Below are surface energy, mean nearest-neighbour distance, electron affinity and minimum direct gap of 11 films that contain sulfur. None of the values is measured. They were computed in the unnamed code with PBE.

| crystal | crystal structure | film | surface energy (J/m²) | mean nearest-neighbour distance (Å) | electron affinity (eV) | minimum direct gap (eV) |
|---|---|---|---|---|---|---|
| Nb2S5(100) | C2 | 7.8 Å | 0.010 | 2.2806 | 5.3 | 1.0 |
| AuPS4(100) | I-4 | 13.1 Å | -0.268 | 2.1208 | 5.2 | 0.6 |
| TaAgS3(110) | Cmcm | 6.6 Å | 0.670 | 2.4269 | 5.0 | 0.5 |
| ZnHg2SeS2(11-20) | P3m1 | 10.4 Å | 0.118 | 2.4640 | 4.8 | 0.8 |
| In2CS(11-20) | R3m | 11.5 Å | 0.720 | 2.2721 | 4.4 | 0.4 |
| MgZnCd2S2O2(110) | Amm2 | 8.7 Å | 0.644 | 2.0915 | 4.4 | 1.3 |
| Mg3HgSeS3(11-20) | P3m1 | 10.3 Å | 0.398 | 2.4525 | 4.0 | 1.8 |
| Zn3CdSe2S2(11-20) | P3m1 | 6.0 Å | 0.281 | 2.3821 | 3.9 | 2.1 |
| Zn2SeS(11-20) | P3m1 | 5.9 Å | 0.346 | 2.3442 | 3.7 | 2.3 |
| LiCuS(11-20) | P6_3/mmc | 7.8 Å | 0.361 | 2.2980 | 3.2 | 2.3 |
| LaAgSO(100) | P4/nmm | 8.2 Å | 0.748 | 2.3948 | 2.7 | 1.4 |

Mean minimum direct gap: 1.8 eV for the 4 crystals that contain selenium, 1.1 eV for all others. The trend is negative. A larger electron affinity usually comes with a smaller minimum direct gap. Nb2S5(100) goes against this trend. Its electron affinity is larger than that of In2CS(11-20), 5.3 eV against 4.4 eV. Yet its minimum direct gap is larger, 1.0 eV against 0.4 eV.